Defect formation energy, maximum shift of a host atom and outward shift of the neighbours of tin vacancies

Here we turn to 9 tin vacancies, whose defect formation energy, maximum shift of a host atom and outward shift of the neighbours were calculated with PET-OMAD-S. All calculations were made in UPET, and the table below sets out the results.

```
crystal,crystal structure,defect,defect formation energy (eV),max. shift of a host atom (Å),mean outward shift of neighbours (Å)
MgCuSn,half-Heusler,"Sn vacancy, cell of 23 atoms",2.3,0.1,0.1
Si2GeSnC2,P3m1,"Sn vacancy, cell of 23 atoms",4.3,0.2,0.1
Ge3SnTe4,Cm,"Sn vacancy, cell of 31 atoms",0.7,0.3,0.0
SnPbO3,cubic perovskite,"Sn vacancy, cell of 39 atoms",9.4,0.4,0.0
Ge3Sn,Cm,"Sn vacancy (next to 1 Ge and 3 Sn), cell of 23 atoms",0.8,0.6,-0.5
Si5Sn,P2_1/m,"Sn vacancy, cell of 23 atoms",2.9,0.7,-0.6
Si3GeSn2,Cm,"Sn vacancy (site 3 of 4), cell of 23 atoms",2.0,0.8,-0.4
HfSn3S8,R-3m,"Sn vacancy, cell of 23 atoms",2.7,0.8,-0.2
ZrSnSe2S2,P-4,"Sn vacancy (next to 4 S), cell of 23 atoms",2.8,1.2,-0.9
```

Crystals with a larger maximum shift of a host atom tend to have a smaller outward shift of the neighbours, though the rule is not without exceptions. Compare the Sn vacancy in HfSn3S8 with the Sn vacancy in Ge3Sn. The maximum shift of a host atom is 0.8 Å for the Sn vacancy in HfSn3S8 and 0.6 Å for the Sn vacancy in Ge3Sn, so that of the Sn vacancy in HfSn3S8 is larger. Even so, the outward shift of the neighbours of the Sn vacancy in HfSn3S8, −0.2 Å, is larger than that of the Sn vacancy in Ge3Sn, −0.5 Å. The defects are neutral, and their energies are for atoms exchanged with the pure elements.